**Summary of maximum zone-centre phonon frequency without LO shift, volume per atom and density for crystals that contain tin**

The following table contains calculated values of the maximum zone-centre phonon frequency without LO shift, volume per atom and density for 13 crystals that contain tin. The calculations were performed in CP2K with LDA. It should be kept in mind that the mean atomic mass follows from the composition and was not calculated.

| crystal | structure | max. phonon at Γ, no LO shift (cm⁻¹) | mean atomic mass (u) | volume per atom (Å³) | density (g/cm³) |
|---|---|---|---|---|---|
| Si2SnCO8 | P-4m2 | 1248.6 | 26.2 | 16.78 | 2.60 |
| Si7Sn3 | R3m | 483.9 | 55.3 | 23.25 | 3.95 |
| SiSn | Pmma | 418.2 | 73.4 | 25.64 | 4.75 |
| ZnSnSe2 | P-4m2 | 192.7 | 85.5 | 27.97 | 5.08 |
| TiSnSe4 | P3m1 | 275.1 | 80.4 | 22.80 | 5.86 |
| TiSnSe4 | P2/m | 279.9 | 80.4 | 22.74 | 5.87 |
| GeSnTeSe | Pmm2 | 164.2 | 99.5 | 26.90 | 6.14 |
| Sn3N4 | P6_3/m | 781.4 | 58.9 | 15.87 | 6.16 |
| GeSnTeSe | P4mm | 167.0 | 99.5 | 26.48 | 6.24 |
| GeSn6C | Pm | 567.1 | 99.6 | 26.47 | 6.25 |
| SnPbSe2 | P4/nmm | 132.7 | 121.0 | 26.27 | 7.65 |
| SnPbO3 | cubic perovskite | 678.3 | 74.8 | 13.03 | 9.53 |
| Cu3Ag3Sn2 | Pmm2 | 193.4 | 94.0 | 15.80 | 9.88 |

The highest maximum zone-centre phonon frequency without LO shift in the table belongs to Si2SnCO8 (1248.6 cm⁻¹). The lowest belongs to SnPbSe2 (132.7 cm⁻¹). The mean atomic mass tends to decrease as the maximum zone-centre phonon frequency without LO shift increases. Crystals whose maximum zone-centre phonon frequency without LO shift is higher mostly show a lower mean atomic mass. One exception is GeSn6C, compared with ZnSnSe2. Although the maximum zone-centre phonon frequency without LO shift of GeSn6C is higher (567.1 cm⁻¹ against 192.7 cm⁻¹), its mean atomic mass (99.6 u) is higher than that of ZnSnSe2 (85.5 u). Averaged over the 6 crystals that contain selenium, the maximum zone-centre phonon frequency without LO shift is 201.9 cm⁻¹. For the others, the average is 624.4 cm⁻¹.